### Overview of minimum direct gap and mean nearest-neighbour distance in crystals that contain silicon

This table collects 17 crystals that contain silicon. Their minimum direct gap and mean nearest-neighbour distance were calculated with the unnamed plane-wave code at the r2SCAN+D3(BJ) level. Unlike the other columns, the mean atomic mass is worked out from the formula alone.

| crystal | structure | minimum direct gap (eV) | mean nearest-neighbour distance (Å) | mean atomic mass (u) |
|---|---|---|---|---|
| Si3GeO8 | C2/m | 5.00 | 1.77 | 24 |
| Ba2SiO4 | Pnma | 5.44 | 1.93 | 52 |
| MoSi2 | P6_222 | 0.71 | 2.54 | 51 |
| MoSiSn | P3_212 | 0.51 | 2.72 | 81 |
| SiGeO4 | Cmmm | 4.16 | 1.80 | 27 |
| SiC | C2/m | 1.21 | 1.75 | 20 |
| Sc2ZnSiO6 | I4/m | 2.65 | 1.85 | 28 |
| ScSiS3 | P-31m | 1.35 | 2.23 | 34 |
| Zn2SiO4 | Pbam | 3.15 | 1.84 | 32 |
| SiGeS4 | I4_1/a | 1.75 | 2.16 | 38 |
| ScSiSe3 | P-31m | 1.40 | 2.37 | 62 |
| SiTe2 | P2_1/c | 1.48 | 2.51 | 94 |
| Y2Si2O7 | C2/m | 5.48 | 1.74 | 31 |
| Al2Ga2SiO8 | C2/m | 4.54 | 1.77 | 27 |
| SiS | Cmc2_1 | 0.37 | 2.15 | 30 |
| Cd2SiSnO6 | R3 | 2.47 | 1.91 | 47 |
| SiH22C16Br6N2F2 | P-1 | 2.81 | 1.30 | 16 |

At the upper end of the mean nearest-neighbour distance range is MoSiSn, with 2.72 Å. At the lower end is SiH22C16Br6N2F2, with 1.30 Å. Looking at mean nearest-neighbour distance and mean atomic mass side by side, most crystals with a larger mean nearest-neighbour distance also show a higher mean atomic mass. An example that goes the other way: the mean nearest-neighbour distance of SiGeO4 (1.80 Å) is larger than that of Y2Si2O7 (1.74 Å), and still SiGeO4 has a lower mean atomic mass, 27 u compared with 31 u. ScSiS3 and Ba2SiO4 form another exception. The mean nearest-neighbour distance of ScSiS3 is 2.23 Å and that of Ba2SiO4 is 1.93 Å, so ScSiS3 has the larger mean nearest-neighbour distance of the two. Its mean atomic mass, however, is lower: 34 u for ScSiS3 against 52 u for Ba2SiO4. Similar mean nearest-neighbour distance does not guarantee similar mean atomic mass: MoSi2 has 2.54 Å and 51 u, while SiTe2 has 2.51 Å and 94 u.